**Volume per atom, effective hole mass and minimum direct gap of crystals that contain molybdenum from calculation**

We calculated the volume per atom, effective hole mass and minimum direct gap of 15 crystals that contain molybdenum with r2SCAN+rVV10, using VASP 6.6.1, and collect the results in the table below.

| crystal | structure | volume per atom (Å³) | hole mass (mₑ) | minimum direct gap (eV) |
|---|---|---|---|---|
| Mo4Te4Se3S | Pm | 22.820 | 1.098 | 1.062 |
| W2Mo2Se7S | P3m1 | 20.383 | 1.152 | 0.795 |
| MoO3 | Pnma | 12.305 | 1.627 | 3.128 |
| WMoSe4 | Pmma | 20.746 | 0.903 | 1.335 |
| Mo2Te3S | Imm2 | 24.092 | 1.426 | 0.727 |
| W2MoS6 | P3m1 | 18.106 | 0.698 | 1.581 |
| WMoSe2S2 | Pm | 19.363 | 0.793 | 1.604 |
| MoSe2 | P6_3/mmc | 20.703 | 0.924 | 1.489 |
| Hg2MoO4 | C2/c | 16.085 | 0.558 | 1.945 |
| MoS2 | R3m | 18.008 | 0.733 | 1.800 |
| WMoTe2S2 | P3m1 | 21.379 | 0.894 | 1.362 |
| WMo3Te7Se | P3m1 | 25.098 | 1.332 | 0.825 |
| Mo2TeSeS2 | P3m1 | 20.333 | 1.019 | 1.217 |
| WMoO6 | Pmn2_1 | 12.257 | 1.748 | 2.613 |
| Mo4Te7Se | Pm | 25.169 | 1.590 | 0.947 |

A larger volume per atom is, for most of the crystals, accompanied by a smaller minimum direct gap. This trend is not without exceptions. Mo4Te4Se3S has a larger volume per atom than W2Mo2Se7S (22.820 Å³ against 20.383 Å³), yet its minimum direct gap is larger (1.062 eV against 0.795 eV).

The calculations leave open whether all of the crystals considered can be made, as some of them exist only on paper.